The Poisson's ratio, shear modulus, longitudinal speed of sound and transverse speed of sound of crystals that contain iridium

Calculated values of the Poisson's ratio, shear modulus, longitudinal speed of sound and transverse speed of sound are given below for 21 crystals that contain iridium. They were obtained with MACE-MPA-0, using MACE.

```
crystal             Poisson's ratio  shear modulus (GPa)  longitudinal speed of sound (km/s)  transverse speed of sound (km/s)
Co5NiIr2 (C2/m)              0.2687                129.6                                 5.7                             3.195
Rh3IrSb4Se4 (R3)             0.2751                 64.1                                 4.8                             2.692
Al2RhIr (P4/mmm)             0.2972                108.1                                 5.9                             3.182
NiIr (Fd-3m)                 0.2981                135.5                                 5.4                             2.909
Nb2Co3Ir3 (P-4m2)            0.3019                131.1                                 5.7                             3.048
NbCo2Ir (P4/mmm)             0.3048                125.6                                 5.9                             3.151
PtIr2RuSi4 (Pm)              0.3049                 88.5                                 5.3                             2.796
TiAlIr (I4mm)                0.3110                 73.3                                 5.2                             2.741
Al3CoNiIr (P3m1)             0.3238                 77.3                                 5.9                             3.004
InIr3 (Cu3Au type)           0.3245                 98.5                                 4.6                             2.329
AgPt2IrMo4 (Pmm2)            0.3257                106.5                                 5.3                             2.713
TaPtIrW (Pmm2)               0.3300                114.9                                 4.8                             2.403
CuIr (WC type)               0.3329                 91.9                                 4.8                             2.404
NbIr2Mo5 (P-4m2)             0.3396                 81.7                                 5.1                             2.532
Al2PtIr (P4/mmm)             0.3434                 84.5                                 5.2                             2.562
InPt2Ir (P4/mmm)             0.3462                 71.0                                 4.1                             1.996
IrRu3O8 (C2/m)               0.3524                 78.3                                 6.6                             3.160
ZnGaCuIr (I-4m2)             0.3603                 50.1                                 4.4                             2.057
TiIr2Mo5 (P-4m2)             0.3717                 66.5                                 5.1                             2.311
Co3Ir2Si10 (C2/m)            0.3867                 43.6                                 6.0                             2.559
GaIr (CsCl type)             0.4124                 45.8                                 4.5                             1.730
```

- The longitudinal speed of sound and the transverse speed of sound are broadly related in the same sense, a higher longitudinal speed of sound usually going with a higher transverse speed of sound.
- Comparison of Co3Ir2Si10 with NiIr shows a departure from this pattern. The longitudinal speed of sound of Co3Ir2Si10 is higher (6.0 km/s compared with 5.4 km/s), whereas its transverse speed of sound is lower (2.559 km/s compared with 2.909 km/s).
- The highest transverse speed of sound in the table is found for Co5NiIr2 (3.195 km/s), and the lowest transverse speed of sound for GaIr (1.730 km/s).
- The 3 crystals that contain nickel have a mean transverse speed of sound of 3.036 km/s, while the mean for the remaining crystals is 2.576 km/s.